# Exercise: comparing band gap, effective electron mass and effective hole mass across crystals of three elements

Using LDA as implemented in GPAW 26.7.0, the band gap, effective electron mass and effective hole mass were calculated for 6 crystals of three elements. The results are shown below. These calculations start from structures that had already been relaxed with PBE.

| crystal | structure | band gap (eV) | electron mass (mₑ) | hole mass (mₑ) |
|---|---|---|---|---|
| AlAgTe2 | I-42d | 0.8 | 0.087 | 0.2 |
| Pb2SeS | Fd-3m | 0.4 | 0.129 | 0.1 |
| ScGa5N6 | Cm | 2.0 | 0.197 | 1.2 |
| HfGeO4 | P-42_1m | 2.1 | 0.393 | 1.9 |
| LiAlO2 | P4_12_12 | 4.5 | 0.475 | 2.5 |
| RbAg3O2 | P-3m1 | 1.2 | 1.685 | 0.7 |

Here the band gap and the effective hole mass put the crystals in precisely the same order. Looking down the band gap column, the largest value belongs to LiAlO2 (4.5 eV) and the smallest to Pb2SeS (0.4 eV).